For 9 crystals that contain antimony, the formation energy and density shown below come from calculations with PBEsol, run in VASP. Mean atomic mass comes straight from the formula rather than from the calculations.

| crystal | formation energy (eV/atom) | density (g/cm³) | mean atomic mass (u) |
|---|---|---|---|
| Zr5Sb4 (P6_3/mcm) | -0.7661 | 8.064 | 104.80 |
| Al3Ga2InSb6 (Cm) | -0.0998 | 4.931 | 88.81 |
| Hg6Sb3As (R-3m) | 0.2294 | 9.284 | 164.37 |
| CsAg2SbTe4 (I-42m) | -0.1470 | 5.654 | 122.60 |
| AlSb (Cmcm) | 0.0071 | 5.384 | 74.37 |
| Sc2GeSnSb2Te8 (C222) | -0.4222 | 6.033 | 110.40 |
| Mg4SbNCl2 (I-4m2) | -0.8615 | 3.251 | 37.99 |
| Ga3In5Sb5P3 (Pm) | -0.0893 | 5.368 | 92.81 |
| In3SbN2 (P3m1) | 0.0830 | 6.858 | 82.37 |

Where the mean atomic mass is higher, the density is mostly higher too. The tendency has exceptions, among them Al3Ga2InSb6 and AlSb. Although the mean atomic mass of Al3Ga2InSb6 is higher, at 88.81 u against 74.37 u, its density is lower: 4.931 g/cm³ against 5.384 g/cm³.

Heavier atoms would normally mean higher density, but Al3Ga2InSb6 is less dense than AlSb because its atoms take up more room, 29.910 Å³ each against 22.939 Å³. Hg6Sb3As tops the list for density with 9.284 g/cm³, while Mg4SbNCl2 comes last with 3.251 g/cm³.